# Volume per atom and density of states near the Fermi level of crystals that contain zirconium

The table below lists the volume per atom and density of states near the Fermi level of 12 crystals that contain zirconium, calculated with r2SCAN in VASP 6.6.1.

```
crystal             volume per atom (Å³)  DOS within 0.2 eV of the Fermi level (states/eV per atom)
ZrNbO4 (R-3m)                     10.637                                                        1.1
Zr2HfMoN4 (C2/m)                  11.475                                                        0.2
SrZrTi2O6 (P4/mmm)                11.575                                                        0.5
ZrTaB2 (P4/mmm)                   13.223                                                        0.3
K2ZrWO6 (P4/mmm)                  13.322                                                        0.1
ZrCo2NiGe4 (Pm)                   14.832                                                        0.5
ZrV3Si2Ge2 (Pm)                   14.938                                                        0.8
ZrPdF6 (R-3)                      15.038                                                        1.1
ZrTi2PdSi4 (Pm)                   15.570                                                        0.4
Zr2TiWSi4 (Pm)                    15.925                                                        0.5
Zr3NbSi4 (Pmmm)                   17.899                                                        0.4
MgZr3 (Cu3Au type)                22.452                                                        1.0
```

Although the volume per atom of ZrCo2NiGe4 (14.832 Å³) is close to that of ZrPdF6 (15.038 Å³), their density of states near the Fermi level differs clearly, 0.5 states/eV per atom for ZrCo2NiGe4 and 1.1 states/eV per atom for ZrPdF6. No clear tendency links the volume per atom to the density of states near the Fermi level in this table.